## Calculated maximum gap near the Fermi level and maximum shift of a host atom of point defects in crystals that contain tellurium

This table holds calculated maximum gap near the Fermi level and maximum shift of a host atom for 6 point defects in crystals that contain tellurium. The calculations were done in CP2K 2026.2 at the optB88-vdW level.

```
crystal     crystal structure                                             defect  max. gap near the Fermi level (eV)  max. shift of a host atom (Å)
Pb4TeSe3                 Cmmm                  Pb interstitial, cell of 33 atoms                                 0.3                           1.38
GeSn2Te2Se               P3m1        Sn vacancy (next to 6 Te), cell of 23 atoms                                 0.6                           0.45
BiSb3Te6                  R3m         Te vacancy (site 2 of 6), cell of 29 atoms                                 0.3                           0.33
BaTe                CsCl type                       Te vacancy, cell of 31 atoms                                 0.8                           0.26
YTeF                     R-3m         Y vacancy (next to 6 Te), cell of 23 atoms                                 0.5                           0.11
Sb4Te2Se3S                 Cm  Te-on-Se antisite (site 1 of 3), cell of 30 atoms                                 0.2                           0.08
```

For this set of crystals, the maximum shift of a host atom and the maximum gap near the Fermi level appear to vary independently of each other. No crystal in the table exceeds the maximum gap near the Fermi level of the Te vacancy in BaTe, which is 0.8 eV, and none falls below that of the Te-on-Se antisite in Sb4Te2Se3S, which is 0.2 eV.